# Table of formation energies, crystals of space group P-6m2

The table lists formation energies for 10 crystals of space group P-6m2, calculated with PBE in VASP. The mass column is derived from the formula alone.

| crystal | formation energy (eV/atom) | mean atomic mass (u) |
|---|---|---|
| Zr4GaIn | -0.330 | 91.6 |
| CdAuSn2 | -0.051 | 136.7 |
| In2CO | -0.072 | 64.4 |
| Dy2V12AlSn11 | -0.222 | 87.3 |
| Mn6AuIr | -0.015 | 89.9 |
| Ti4InSbC2 | -0.712 | 56.5 |
| Zr2V12GaPb11 | 0.139 | 120.9 |
| Na8Mg3InPb4 | -0.138 | 75.0 |
| In2CuSnO6 | -1.231 | 50.8 |
| HgSbTe2 | 0.064 | 144.4 |

The table shows a tendency for mean atomic mass to follow formation energy. Crystals with a higher formation energy mostly have a higher mean atomic mass. In2CO and Zr4GaIn break the pattern. Formation energy: -0.072 eV/atom for In2CO, -0.330 eV/atom for Zr4GaIn. Mean atomic mass: 64.4 u for In2CO, 91.6 u for Zr4GaIn, so the mean atomic mass of In2CO is lower. For the 5 crystals that contain indium, the mean formation energy comes to -0.497 eV/atom. The other crystals give -0.017 eV/atom.